Scope: 13 crystals of space group P3m1. Quantities: elastic constant C33, Debye temperature, density and longitudinal speed of sound. All were calculated with SevenNet-0 in SevenNet.

| crystal | C33 (GPa) | elastic Debye temperature (K) | density (g/cm³) | longitudinal speed of sound (km/s) |
|---|---|---|---|---|
| Fe2NiPt | 393.39 | 279.1 | 12.317 | 4.924 |
| ZrWN | 314.04 | 339.5 | 11.375 | 5.087 |
| AlCuPt | 246.57 | 229.1 | 11.037 | 4.178 |
| Hf2AlCu | 123.45 | 145.1 | 10.047 | 3.095 |
| Fe2Co5Cu3 | 225.22 | 320.4 | 8.798 | 4.398 |
| Zr3Ni2PdSi3 | 138.01 | 239.2 | 6.045 | 5.199 |
| ZnCd2HgTe4 | 58.37 | 135.0 | 5.981 | 2.865 |
| Cd6TeSe5 | 65.61 | 156.4 | 5.351 | 3.264 |
| AlIn2Sb2As | 63.70 | 175.2 | 4.953 | 3.500 |
| ScAgS2 | 94.66 | 238.9 | 4.270 | 4.436 |
| ZrSi2C3 | 376.81 | 537.3 | 4.115 | 8.070 |
| Si7GeC8 | 405.12 | 872.4 | 3.539 | 10.113 |
| Ti2Si3C5 | 383.35 | 617.4 | 3.484 | 9.135 |

Si7GeC8 has the highest elastic constant C33 in the table, at 405.12 GPa. ZnCd2HgTe4 has the lowest, at 58.37 GPa. Sorting by elastic constant C33 roughly sorts by Debye temperature too. A higher elastic constant C33 mostly means a higher Debye temperature. Fe2NiPt and ZrWN do not fit. With 393.39 GPa against 314.04 GPa, Fe2NiPt has the higher elastic constant C33. Its Debye temperature, 279.1 K, is nonetheless lower than that of ZrWN, 339.5 K. Not every crystal here is known to be possible to make. Some exist only on paper. Calculations of this kind do not settle that.